For 12 films with (110) faces that contain silver, the table gives the surface energy, density of states near the Fermi level and work function that VASP 6.6.1 yields at the r2SCAN level.

| crystal | crystal structure | film | surface energy (J/m²) | DOS within 0.2 eV of the Fermi level (states/eV per atom) | work function (eV) |
|---|---|---|---|---|---|
| YAg(110) | CsCl type | 15.2 Å | 1.1 | 0.8 | 3.371 |
| TiAlAg2(110) | P4/mmm | 8.4 Å | 1.3 | 0.6 | 4.265 |
| Sc5NiAg4(110) | P4/mmm | 6.9 Å | 1.2 | 0.9 | 3.471 |
| Zr4AgAu(110) | P4/mmm | 4.6 Å | 1.7 | 1.3 | 3.980 |
| CdAg(110) | CsCl type | 9.4 Å | 0.8 | 0.3 | 4.337 |
| Ag5Au4(110) | I4/mmm | 12.2 Å | 1.0 | 0.3 | 4.670 |
| ScAg(110) | CsCl type | 12.0 Å | 1.2 | 0.8 | 3.660 |
| NiCu2Ag(110) | P4mm | 5.7 Å | 1.6 | 0.6 | 4.699 |
| Ag8Au(110) | I4/mmm | 12.2 Å | 1.0 | 0.3 | 4.237 |
| TiCu2AgW(110) | I4mm | 7.7 Å | 1.8 | 0.9 | 4.133 |
| Ti4Al5Ag(110) | P4/mmm | 4.0 Å | 1.7 | 1.3 | 3.934 |
| Ag4TeSe5(110) | I4/m | 18.5 Å | 0.4 | 0.5 | 4.971 |

The surface energy ranges from 0.4 J/m² for Ag4TeSe5(110) to 1.8 J/m² for TiCu2AgW(110). Crystals with a higher surface energy mostly have a higher density of states near the Fermi level as well. An exception is NiCu2Ag(110), whose surface energy of 1.6 J/m² is higher than that of Sc5NiAg4(110) (1.2 J/m²), while its density of states near the Fermi level, 0.6 states/eV per atom, is lower than that of Sc5NiAg4(110), 0.9 states/eV per atom. Averaged over the 3 crystals that contain titanium, the surface energy comes to 1.6 J/m², against 1.1 J/m² for the rest.